Calculated gap between filled and empty levels and distance to the site's neighbours for point defects in crystals that contain oxygen

This table covers 11 point defects in crystals that contain oxygen. Listed are gap between filled and empty levels and distance to the site's neighbours, calculated at the HSE06 level with the unnamed plane-wave code.

```
crystal,crystal structure,defect,gap between filled and empty levels (eV),mean distance to neighbours (Å)
NbBr2O,–,"V-doped, sheet, cell of 32 atoms",1.98,1.848
KNbO3,Amm2,"N-doped, cell of 40 atoms",1.87,2.047
NbInO4,P2/c,"Se-doped, cell of 24 atoms",3.58,2.474
Si2N2O,Cmc2_1,25% Sb,1.24,2.463
AlAgO2,P6_3/mmc,5.56% As,1.79,2.087
SnO2,rutile,25% Pd,1.84,1.998
Bi2SeO2,I4/mmm,"Al-doped, cell of 25 atoms",1.51,1.832
Sr2TiO4,I4/mmm,12.5% Se,3.23,3.032
SrWO4,I4_1/a,10% Lu,0.07,2.398
GeO2,rutile,12.5% Pb,3.03,2.078
HfO2,P4_2/nmc,"Re-doped, cell of 48 atoms",1.92,1.996
```

The data show no consistent pattern between distance to the site's neighbours and gap between filled and empty levels. The largest gap between filled and empty levels in the table belongs to Se-doped NbInO4 at 3.58 eV, the smallest to SrWO4 with 10% Lu at 0.07 eV.